For 10 crystals of two elements, we calculated the density, Drude plasma energy and volume per atom using r2SCAN as implemented in VASP 6.6.1, and the results are collected here. The mean atomic mass comes from the formula alone and needs no calculation.

| crystal | structure | density (g/cm³) | Drude plasma energy (eV) | volume per atom (Å³) | mean atomic mass (u) |
|---|---|---|---|---|---|
| TaGe | P6_3/mmc | 9.672 | 4.74 | 21.768 | 126.79 |
| Ti3In | Cu3Au type | 5.978 | 3.13 | 17.947 | 64.61 |
| Au5Pd | R32 | 17.622 | 7.60 | 17.138 | 181.88 |
| Ti3Al | Cu3Au type | 4.290 | 3.29 | 16.508 | 42.65 |
| Al2Re | P6_3/mmc | 8.151 | 3.62 | 16.309 | 80.06 |
| TiAl2 | I4/mmm | 3.531 | 4.98 | 15.961 | 33.94 |
| OsP2 | Immm | 9.207 | 7.03 | 15.161 | 84.06 |
| W2Ge3 | I4/mmm | 12.839 | 4.88 | 15.147 | 117.11 |
| PdRh | P4/mmm | 12.107 | 7.88 | 14.356 | 104.66 |
| Ru2Mo | I4/mmm | 11.522 | 7.73 | 14.320 | 99.36 |

Crystals with a higher Drude plasma energy tend to have a smaller volume per atom. Au5Pd and W2Ge3 go against this trend: Au5Pd has the higher Drude plasma energy of the two (7.60 eV against 4.88 eV), yet its volume per atom is larger (17.138 Å³ against 15.147 Å³).